The table below gives the elastic constant C44 and Young's modulus of 15 crystals of space group P-4m2, all calculated with SevenNet-0 in SevenNet.

| crystal | C44 (GPa) | Young's modulus (GPa) |
|---|---|---|
| Zr2HfNbO8 | 2 | 91 |
| LuTaSe4 | 8 | 50 |
| MgCdTe2 | 14 | 30 |
| SiSn3 | 17 | 40 |
| Ga2SbAs | 21 | 48 |
| MgCdSe2 | 22 | 43 |
| MgCdS2 | 27 | 50 |
| La2Ti3AuSi4 | 38 | 95 |
| InBN2 | 40 | 156 |
| MgCdO2 | 45 | 82 |
| B2SbAs | 65 | 134 |
| MnFeCo3Ni3 | 70 | 127 |
| Fe2Co3Ni3 | 70 | 132 |
| VAl2Mo5 | 72 | 212 |
| TiSiC2 | 75 | 166 |

As a rule, though not without exceptions, the crystals whose elastic constant C44 is higher also have the higher Young's modulus. One exception is MgCdSe2: its elastic constant C44 of 22 GPa is higher than the 2 GPa of Zr2HfNbO8, but its Young's modulus, 43 GPa, is lower than that of Zr2HfNbO8, 91 GPa. A further exception is found in MnFeCo3Ni3 and InBN2. Although the elastic constant C44 of MnFeCo3Ni3 is higher, at 70 GPa compared with 40 GPa, its Young's modulus (127 GPa) is lower than that of InBN2 (156 GPa). The Young's modulus is highest for VAl2Mo5 and lowest for MgCdTe2, the two values being 212 GPa and 30 GPa.